### Density of states near the Fermi level, work function and surface energy computed for films with (010) faces

The table below lists the density of states near the Fermi level, work function and surface energy of 7 films with (010) faces, all calculated with PBE in SIESTA.

| crystal | crystal structure | film | DOS within 0.2 eV of the Fermi level (states/eV per atom) | work function (eV) | surface energy (J/m²) |
|---|---|---|---|---|---|
| WSiGe(010) | Cmmm | 4.0 Å | 1.011 | 4.417 | 1.8 |
| NiPdGe2(010) | P2_1/m | 5.3 Å | 0.429 | 4.290 | 1.2 |
| FeNi(010) | Cmmm | 5.4 Å | 1.031 | 4.252 | 2.6 |
| ScNbSi4(010) | Amm2 | 5.5 Å | 0.812 | 4.106 | 1.9 |
| TiMo(010) | Cmmm | 21.0 Å | 1.210 | 4.053 | 2.3 |
| AuPtSn8(010) | C222 | 11.8 Å | 0.449 | 3.894 | 0.4 |
| BaSrCuO3(010) | Imm2 | 6.0 Å | 0.441 | 2.868 | 1.0 |

The surface energy is highest for FeNi(010) (2.6 J/m²) and lowest for AuPtSn8(010) (0.4 J/m²). The density of states near the Fermi level tends to follow the surface energy, being higher for most crystals whose surface energy is higher. NiPdGe2(010) and AuPtSn8(010) run against this tendency. Although the surface energy of NiPdGe2(010) is higher, 1.2 J/m² as against 0.4 J/m², its density of states near the Fermi level (0.429 states/eV per atom) is lower than that of AuPtSn8(010) (0.449 states/eV per atom).